**Volumes per atom calculated for crystals that contain gallium**

We report here the volumes per atom of 9 crystals that contain gallium, as calculated at the PET-MAD-S 1.6 level in UPET 0.3.1. It should be borne in mind that the mean atomic mass is determined by the formula and not by the calculations.

```json
[
  {"crystal": "Ga2CdO4", "structure": "spinel", "mean atomic mass (u)": 45.12, "volume per atom (Å³)": 11.41},
  {"crystal": "Ga2Au2C3", "structure": "R3m", "mean atomic mass (u)": 81.35, "volume per atom (Å³)": 14.25},
  {"crystal": "Ga5As3P2", "structure": "I-4m2", "mean atomic mass (u)": 63.53, "volume per atom (Å³)": 21.76},
  {"crystal": "Ga5InAs6", "structure": "Cm", "mean atomic mass (u)": 76.08, "volume per atom (Å³)": 23.76},
  {"crystal": "GaInAsP", "structure": "P-4m2", "mean atomic mass (u)": 72.61, "volume per atom (Å³)": 24.21},
  {"crystal": "AlGaSbP", "structure": "Cm", "mean atomic mass (u)": 62.36, "volume per atom (Å³)": 24.49},
  {"crystal": "Ga5Sb4As", "structure": "Cm", "mean atomic mass (u)": 91.06, "volume per atom (Å³)": 27.69},
  {"crystal": "AlGa3Sb4", "structure": "R3m", "mean atomic mass (u)": 90.40, "volume per atom (Å³)": 29.06},
  {"crystal": "Al3GaBi4", "structure": "P-43m", "mean atomic mass (u)": 123.32, "volume per atom (Å³)": 32.35}
]
```

Broadly speaking, the mean atomic mass follows the volume per atom: where one is larger, the other is usually higher. AlGaSbP and Ga2Au2C3 depart from this pattern: with 24.49 Å³ against 14.25 Å³, AlGaSbP has the larger volume per atom, yet its mean atomic mass of 62.36 u is lower than the 81.35 u found for Ga2Au2C3. The 3 crystals that contain aluminium have a mean volume per atom of 28.63 Å³, compared with 20.51 Å³ for the remainder.